## Crystals of space group P3_221 that contain oxygen, with band gaps

This table holds calculated band gaps for 6 crystals of space group P3_221 that contain oxygen. The method is PW91, and the program is GPAW. The crystal structures were relaxed beforehand with PBEsol, a different method from the one used here. The mean atomic mass is read off the formula. It is not an output of the calculations.

| crystal | band gap (eV) | mean atomic mass (u) |
|---|---|---|
| AlBiO4 | 1.292 | 50 |
| AlSbO4 | 2.751 | 35 |
| GeO2 | 3.432 | 35 |
| AlAsO4 | 4.107 | 28 |
| SiO2 | 5.880 | 20 |
| AlNO4 | 5.669 | 17 |

The band gap ranges from 1.292 eV for AlBiO4 up to 5.880 eV for SiO2. Crystals with a larger band gap mostly have a lower mean atomic mass. Compare SiO2 and AlNO4. The band gap of SiO2 is larger, 5.880 eV against 5.669 eV, but its mean atomic mass is higher: 20 u against 17 u. AlAsO4 4.107 eV, AlSbO4 2.751 eV, AlBiO4 1.292 eV. Going down the group, the band gap falls at each step.